### Table of maximum shift of a host atom and defect formation energy for germanium interstitials in crystals that contain tin

The following table contains the calculated maximum shift of a host atom and defect formation energy for 6 germanium interstitials in crystals that contain tin. All values were obtained with PBEsol in GPAW.

```
crystal    crystal structure                             defect  max. shift of a host atom (Å)  defect formation energy (eV)
Si14GeSn               P-42m  Ge interstitial, cell of 33 atoms                           0.17                         2.949
SiGe2Sn                  R3m  Ge interstitial, cell of 29 atoms                           1.57                         2.200
SiGe2SnO8                 C2  Ge interstitial, cell of 25 atoms                           1.83                         0.876
Ge3Sn                    R3m  Ge interstitial, cell of 29 atoms                           0.12                         2.503
Ge3SnTe4                  Cm  Ge interstitial, cell of 25 atoms                           0.50                         1.985
Si3GeSn2                P3m1  Ge interstitial, cell of 25 atoms                           1.84                         2.192
```

A tendency was seen for the defect formation energy to be lower in crystals with a larger maximum shift of a host atom. For the Ge interstitial in Si14GeSn and the Ge interstitial in Ge3Sn, the relation was reversed: the Ge interstitial in Si14GeSn had the larger maximum shift of a host atom (0.17 Å, compared with 0.12 Å), yet its defect formation energy (2.949 eV) was higher than that of the Ge interstitial in Ge3Sn (2.503 eV). With 1.83 Å and 1.84 Å, the Ge interstitial in SiGe2SnO8 and the Ge interstitial in Si3GeSn2 hardly differed in maximum shift of a host atom. Their defect formation energy, however, was 0.876 eV and 2.192 eV. Each defect was neutral, and its energy was computed for atoms exchanged with the pure elements.